Shear modulus, elastic constant C44 and elastic constant C11 of crystals that contain antimony

All the values in the table below come from calculations, not measurements: PET-OMat-S+D3(BJ) in UPET 0.3.1 was used to work out the shear modulus, elastic constant C44 and elastic constant C11 of 10 crystals that contain antimony.

\begin{tabular}{lrrr}
\hline
crystal & shear modulus (GPa) & C44 (GPa) & C11 (GPa) \\
\hline
Sb2S3 (P-3m1) & 17 & 14 & 75.0 \\
Ga2InSb3 (P6\_3mc) & 23 & 20 & 78.1 \\
Sb2S3 (R-3m) & 20 & 21 & 81.5 \\
Ga4InSbAs4 (R3m) & 31 & 28 & 104.5 \\
Al2SbAs (R3m) & 32 & 28 & 107.8 \\
InBSbP (P3m1) & 41 & 31 & 126.5 \\
Ga5Sb4As (I-4) & 31 & 41 & 87.8 \\
Ga4Sb2AsP (P-4m2) & 35 & 44 & 115.6 \\
TaRuSb (half-Heusler) & 59 & 61 & 286.8 \\
NbRuSb (half-Heusler) & 67 & 65 & 280.4 \\
\hline
\end{tabular}

The highest elastic constant C11 in this table is that of TaRuSb, 286.8 GPa, while the lowest is that of Sb2S3 (P-3m1), 75.0 GPa. As a rule, crystals with a higher shear modulus also have a higher elastic constant C11, though there are exceptions. Not every pair follows this. The elastic constant C11 of Ga2InSb3 (78.1 GPa) is lower than that of Sb2S3 (R-3m) (81.5 GPa), even though Ga2InSb3 has a higher shear modulus, 23 GPa against 20 GPa.